### Crystals that contain antimony and their minimum direct gaps

The minimum direct gaps given below for 10 crystals that contain antimony were obtained from LDA calculations performed with GPAW 26.7.0. Prior to these calculations, the geometries were optimised with HSE06. The mean atomic mass is fixed by the chemical formula and is therefore not a result of the calculations.

| crystal | minimum direct gap (eV) | mean atomic mass (u) |
|---|---|---|
| Mg2SbN3 (Cmc2_1) | 1.63 | 35.40 |
| RbGaSbH (P3m1) | 0.52 | 69.49 |
| Na2BiSbO4 (C2) | 1.26 | 55.09 |
| Ba2Ca2BiSbS (I4mm) | 0.48 | 102.52 |
| GaAlSb2 (P3m1) | 0.18 | 85.06 |
| BaSrScSbO6 (R3) | 3.72 | 48.77 |
| Ga3SbN2 (Cmc2_1) | 1.10 | 59.82 |
| B2SbAs (Cm) | 0.62 | 54.58 |
| Al3Ga3Sb2As3P (Cm) | 0.89 | 65.78 |
| ZnAlSbTe (R3m) | 0.98 | 85.43 |

Crystals with a larger minimum direct gap generally have a lower mean atomic mass, although the trend is not without exceptions. A comparison of Ga3SbN2 and B2SbAs runs against this tendency. Ga3SbN2 has the larger minimum direct gap of the two (1.10 eV against 0.62 eV), while its mean atomic mass (59.82 u) is higher than that of B2SbAs (54.58 u). BaSrScSbO6 shows the largest minimum direct gap of all entries, 3.72 eV. At the other end of the range lies GaAlSb2, with 0.18 eV.